Comparing crystals of space group C2/m that contain oxygen by density, band gap and formation energy

The table below lists the density, band gap and formation energy of 14 crystals of space group C2/m that contain oxygen, all calculated with r2SCAN in the unnamed code.

| crystal | density (g/cm³) | band gap (eV) | formation energy (eV/atom) |
|---|---|---|---|
| GaInAu2O4 | 10.00 | 0.183 | -1.224 |
| Sc2O3 | 3.81 | 4.365 | -3.791 |
| Sr2Nb2O7 | 4.00 | 4.538 | -3.129 |
| Ca2Nb2O7 | 3.57 | 4.596 | -3.172 |
| Ba2PbBiO6 | 8.07 | 0.000 | -1.962 |
| ScGa2Cu3O6 | 5.68 | 1.767 | -1.847 |
| Nb3WO8 | 7.06 | 0.000 | -2.549 |
| YSc2Cu3O6 | 4.76 | 2.586 | -2.589 |
| Y2ScAg3O6 | 5.72 | 2.739 | -2.485 |
| V3MoO8 | 5.11 | 0.000 | -2.497 |
| Ba2TaBiO6 | 8.01 | 2.843 | -2.770 |
| Mg2Nb2O7 | 3.88 | 3.903 | -2.933 |
| Al2NiCu3O6 | 5.47 | 0.000 | -1.843 |
| Y4PIO4 | 5.22 | 0.611 | -3.116 |

One trend stands out: when the band gap is larger, the formation energy is in most cases lower. Exceptions do occur, such as ScGa2Cu3O6 compared with Nb3WO8. With 1.767 eV against 0.000 eV, ScGa2Cu3O6 has the larger band gap, but its formation energy (-1.847 eV/atom) is higher than that of Nb3WO8 (-2.549 eV/atom).

Likewise, comparing Y2ScAg3O6 and Y4PIO4 shows that the tendency does not always hold. The band gap is larger for Y2ScAg3O6 (2.739 eV) than for Y4PIO4 (0.611 eV), but the formation energy is higher for Y2ScAg3O6 (-2.485 eV/atom) than for Y4PIO4 (-3.116 eV/atom). Consider the series Mg2Nb2O7 3.903 eV, Ca2Nb2O7 4.596 eV, Sr2Nb2O7 4.538 eV. From one crystal to the next, a single element is replaced by the one below it in the same group, yet the band gap follows no single direction.